**Surface energy, work function and mean nearest-neighbour distance for a set of films that contain aluminium**

The table lists the surface energy, work function and mean nearest-neighbour distance of 8 films that contain aluminium. All values were calculated with PBE in VASP.

| crystal | crystal structure | film | surface energy (J/m²) | work function (eV) | mean nearest-neighbour distance (Å) |
|---|---|---|---|---|---|
| Zr3Al(111) | Cu3Au type | 10.1 Å | 1.70 | 4.088 | 3.01 |
| EuAl4(100) | I4/mmm | 4.3 Å | 0.96 | 3.884 | 2.80 |
| AlAg(10-11) | R-3m | 7.7 Å | 0.79 | 4.063 | 2.69 |
| Al2CuAg2(001) | Immm | 20.4 Å | 1.20 | 4.169 | 2.67 |
| AlRh(110) | CsCl type | 8.5 Å | 1.83 | 4.818 | 2.55 |
| Al3Co(110) | P4/mmm | 7.8 Å | 1.61 | 4.520 | 2.52 |
| Al4CuPt(100) | I422 | 6.1 Å | 1.31 | 4.368 | 2.51 |
| Al2InN3(10-10) | P-3m1 | 5.2 Å | 2.62 | 3.873 | 1.90 |

The work function ranges from 3.873 eV for Al2InN3(10-10) to 4.818 eV for AlRh(110). In this table, the mean nearest-neighbour distance and the work function show no clear relation.